**Maximum zone-centre phonon frequency without LO shift, elastic constant C11 and elastic constant C13 in crystals of space group P4mm**

The table lists the maximum zone-centre phonon frequency without LO shift, elastic constant C11 and elastic constant C13 of 9 crystals of space group P4mm. All values were calculated with MACE-MPA-0 in MACE 0.3.16.

```
crystal       max. phonon at Γ, no LO shift (cm⁻¹)  C11 (GPa)  C13 (GPa)
Fe3CoPt                                        253      286.9     178.06
FeCoNi9Pt                                      256      301.1     172.53
Co3Ni4Cu3                                      255      312.6     138.97
MnFe7Ni5Pt                                     246      318.0     135.96
Al3Ni2Cu                                       377      146.5     118.46
NaNb2BiO6                                      619      183.9      84.89
FeBiSO2                                        463      181.3      80.46
LaCu2BiSe2O2                                   377      128.4      50.73
YB5C                                          1332      375.7      32.60
```

The highest maximum zone-centre phonon frequency without LO shift belongs to YB5C, at 1332 cm⁻¹. The lowest maximum zone-centre phonon frequency without LO shift belongs to MnFe7Ni5Pt, at 246 cm⁻¹. The elastic constant C13 and the maximum zone-centre phonon frequency without LO shift tend to move in opposite directions. A higher elastic constant C13 usually comes with a lower maximum zone-centre phonon frequency without LO shift. Compare FeCoNi9Pt and MnFe7Ni5Pt. The elastic constant C13 of FeCoNi9Pt is higher: 172.53 GPa against 135.96 GPa. But its maximum zone-centre phonon frequency without LO shift is higher: 256 cm⁻¹ against 246 cm⁻¹.